# Crystals of space group Cmmm: density and mean nearest-neighbour distance

Using VASP and PBEsol, I worked out the density and mean nearest-neighbour distance of 16 crystals of space group Cmmm. The results are gathered in the table. I include the mean atomic mass for reference. It depends only on the formula.

| crystal | density (g/cm³) | mean nearest-neighbour distance (Å) | mean atomic mass (u) |
|---|---|---|---|
| In2Ag9Au | 11.1 | 2.869 | 116.5 |
| HfTiN | 9.8 | 2.118 | 80.1 |
| Zr2SnPb3O9 | 8.4 | 2.178 | 71.1 |
| LaIn2Ni | 7.7 | 2.744 | 106.8 |
| TaCrO4 | 7.7 | 1.975 | 49.5 |
| AlWO4 | 7.7 | 1.899 | 45.8 |
| Al8CoCuRh2Ru4 | 7.6 | 2.530 | 59.3 |
| NbWSe4 | 7.5 | 2.502 | 98.8 |
| KLiTa2O6 | 6.8 | 2.116 | 50.4 |
| AlFe2Sb3O9 | 6.7 | 1.973 | 43.2 |
| InAlN2 | 6.7 | 2.113 | 42.5 |
| Al8Ni6CuAg | 6.2 | 2.496 | 46.2 |
| ZrTi2N3 | 6.2 | 2.131 | 38.2 |
| PbBrCl | 5.1 | 2.913 | 107.5 |
| CaCd2S3 | 4.2 | 2.589 | 60.2 |
| Mg4TeSeS2 | 3.8 | 2.692 | 46.0 |

I see a general tendency for the mean atomic mass to be higher when the mean nearest-neighbour distance is larger. It is a tendency, not a law. The rule does not hold for Mg4TeSeS2 compared with HfTiN. Its mean nearest-neighbour distance is larger (2.692 Å versus 2.118 Å), but its mean atomic mass is lower (46.0 u versus 80.1 u). Nearly equal mean nearest-neighbour distances need not mean similar mean atomic masses. NbWSe4 has 2.502 Å and 98.8 u, Al8Ni6CuAg has 2.496 Å and 46.2 u. The largest mean nearest-neighbour distance in the table belongs to PbBrCl, at 2.913 Å, and the smallest to AlWO4, at 1.899 Å.